### Calculated mean nearest-neighbour distance, density and formation energy of crystals of space group P-3m1

For 7 crystals of space group P-3m1, the table gives the mean nearest-neighbour distance, density and formation energy obtained from LDA calculations in SIESTA 5.4.2. Unlike the other columns, the mean atomic mass comes from the formula rather than from the calculations.

```
crystal    mean nearest-neighbour distance (Å)  mean atomic mass (u)  density (g/cm³)  formation energy (eV/atom)
CaLi2SnO4                                2.080                    30             3.91                     -2.3041
Sc2Ge2O5                                 2.170                    35             4.68                     -2.5602
Ir3Si2                                   2.396                   127            15.12                     -0.6299
CuI                                      2.586                    95             6.37                     -0.3702
In3Ir2                                   2.699                   146            12.85                     -0.1132
TiAl5                                    2.781                    30             3.20                     -0.0826
InAu3Sn4                                 2.817                   148            10.40                     -0.0707
```

At 2.817 Å, the mean nearest-neighbour distance of InAu3Sn4 is the largest in the set. That of CaLi2SnO4, 2.080 Å, is the smallest. The mean nearest-neighbour distance and the formation energy tend to rise together: crystals with a larger mean nearest-neighbour distance mostly show a higher formation energy. With a mean nearest-neighbour distance of 2.170 Å, Sc2Ge2O5 exceeds CaLi2SnO4 (2.080 Å) in this respect, yet the formation energy of Sc2Ge2O5, -2.5602 eV/atom, is lower than that of CaLi2SnO4, -2.3041 eV/atom.